**Comparing longitudinal speed of sound, Debye temperature, Young's modulus and formation energy in crystals that contain aluminium**

Let me start with what is in the table: 11 crystals that contain aluminium and their longitudinal speed of sound, Debye temperature, Young's modulus and formation energy, each value from a UPET calculation with PET-MAD-S 1.6.

```
crystal	structure	longitudinal speed of sound (km/s)	elastic Debye temperature (K)	Young's modulus (GPa)	formation energy (eV/atom)
AlGaRh2	P-3m1	5.6	423.41	222.6	-0.96
Al2In2Se3S3	C2	5.0	302.89	80.9	-0.86
Mg5AlIn	C2/m	5.2	346.93	62.0	-0.06
Al4Cd2Se3S5	Cm	5.5	338.92	86.2	-1.07
Al2InF9	P-3m1	7.5	567.15	148.6	-3.50
Al3Sb2As	Imm2	4.9	307.07	79.6	-0.36
GaAlAs2	Pmn2_1	5.2	348.03	100.0	-0.53
Y2ScAl2In3N8	Pm	7.1	572.80	254.8	-1.00
Al2GaAu3Te6	Cm	3.2	158.04	39.6	-0.26
Sc3Al2N5	Immm	10.2	958.23	403.0	-1.86
Al2PN	Pmc2_1	9.1	694.06	186.1	-0.96
```

Broadly, crystals with a higher longitudinal speed of sound also have a higher Debye temperature, though not every pair follows this. One exception is Al4Cd2Se3S5 against GaAlAs2: Al4Cd2Se3S5 has the higher longitudinal speed of sound (5.5 km/s against 5.2 km/s), yet its Debye temperature is lower, 338.92 K against 348.03 K. Nothing in the table has a Debye temperature above that of Sc3Al2N5, 958.23 K, or below that of Al2GaAu3Te6, 158.04 K. Split the table into the 3 crystals that contain nitrogen and the others, and the mean Debye temperature is 741.70 K for the first group and 349.06 K for the second.